### Maximum atomic spin moment and maximum gap near the Fermi level of point defects in crystals that contain oxygen

For 13 point defects in crystals that contain oxygen, we calculated maximum atomic spin moment and maximum gap near the Fermi level with r2SCAN-L in VASP. The results are in the table. All crystal structures had been relaxed with r2SCAN before these calculations.

| crystal | crystal structure | defect | max. spin moment of an atom (μB) | max. gap near the Fermi level (eV) |
|---|---|---|---|---|
| Ta2O5 | Pmmn | 5% C | 0.03 | 0.555 |
| InGaZnO4 | R3m | Li-doped, cell of 49 atoms | 0.21 | 1.622 |
| Ge2N2O | Cmc2_1 | In-doped, cell of 40 atoms | 0.22 | 2.584 |
| LiNbO3 | R3c | Pd-doped, cell of 40 atoms | 0.22 | 1.345 |
| La2MgGeO6 | R-3 | Bi-doped, cell of 70 atoms | 0.26 | 2.054 |
| TiAl2O5 | Cmcm | Sn-doped, cell of 48 atoms | 0.29 | 3.128 |
| TiO2 | Pnma | P-doped, cell of 24 atoms | 0.37 | 0.305 |
| SiO2 | rutile | Au-doped, cell of 48 atoms | 0.46 | 3.394 |
| Ba2NbGaO6 | P4/mmm | Nb vacancy, cell of 39 atoms | 0.48 | 2.395 |
| In2O3 | R-3c | Pd-doped, cell of 30 atoms | 0.59 | 1.220 |
| YVO4 | I4_1/amd | Ru-doped, cell of 36 atoms | 0.65 | 1.290 |
| Ba2TaBiO6 | R-3 | W-doped, cell of 40 atoms | 0.69 | 1.774 |
| BiVO4 | I4_1/a | Zr-doped, cell of 24 atoms | 0.82 | 1.713 |

The maximum gap near the Fermi level and the maximum atomic spin moment show no clear relation in this table. Across the table, the maximum gap near the Fermi level ranges from 0.305 eV for P-doped TiO2 to 3.394 eV for Au-doped SiO2.